### Computed Poisson's ratio, Young's modulus and density of states near the Fermi level of selected crystals of three elements

Below are the Poisson's ratio, Young's modulus and density of states near the Fermi level of 6 crystals of three elements. None of these values is measured: each was calculated with r2SCAN, using VASP.

| crystal | structure | Poisson's ratio | Young's modulus (GPa) | DOS within 0.2 eV of the Fermi level (states/eV per atom) |
|---|---|---|---|---|
| MgAlAg2 | Heusler | 0.32 | 100 | 0.194 |
| SrPt2O6 | P-31m | 0.34 | 98 | 0.999 |
| Mg3CuO4 | Pm-3m | 0.24 | 286 | 0.170 |
| Ta4NbMo | C2/m | 0.36 | 181 | 0.993 |
| Ta2NbP3 | P-3m1 | 0.29 | 236 | 0.596 |
| Sc3PbC | Pm-3m | 0.18 | 195 | 0.499 |

The density of states near the Fermi level ranges from 0.170 states/eV per atom for Mg3CuO4 to 0.999 states/eV per atom for SrPt2O6. The density of states near the Fermi level and the Poisson's ratio broadly move together. A crystal with a higher density of states near the Fermi level will usually have a higher Poisson's ratio, though not always. The trend does not hold everywhere. Compare SrPt2O6 and Ta4NbMo, with a density of states near the Fermi level of 0.999 states/eV per atom and 0.993 states/eV per atom respectively. Although SrPt2O6 has the higher density of states near the Fermi level, its Poisson's ratio of 0.34 is lower than the 0.36 found for Ta4NbMo.